**Comparing Poisson's ratio, longitudinal speed of sound, shear modulus and Debye temperature across crystals that contain tungsten**

We use LAMMPS with EAM to calculate the Poisson's ratio, longitudinal speed of sound, shear modulus and Debye temperature of 8 crystals that contain tungsten. The table shows the results.

| crystal | structure | Poisson's ratio | longitudinal speed of sound (km/s) | shear modulus (GPa) | elastic Debye temperature (K) |
|---|---|---|---|---|---|
| Ta2WMo | Immm | 0.32 | 4.8 | 98 | 323 |
| TaPt2W5 | P-4m2 | 0.31 | 4.8 | 117 | 327 |
| Ta2W2Mo | I4mm | 0.31 | 4.8 | 107 | 332 |
| TaW4 | Fmmm | 0.30 | 5.0 | 134 | 350 |
| TaW7 | Im-3m | 0.29 | 5.1 | 144 | 363 |
| TaW2Mo | Cmm2 | 0.30 | 5.1 | 121 | 355 |
| W5Mo2 | C2/m | 0.28 | 5.4 | 147 | 394 |
| WMo | P4/nmm | 0.29 | 5.7 | 139 | 407 |

Crystals with a higher Debye temperature tend to have a higher longitudinal speed of sound as well.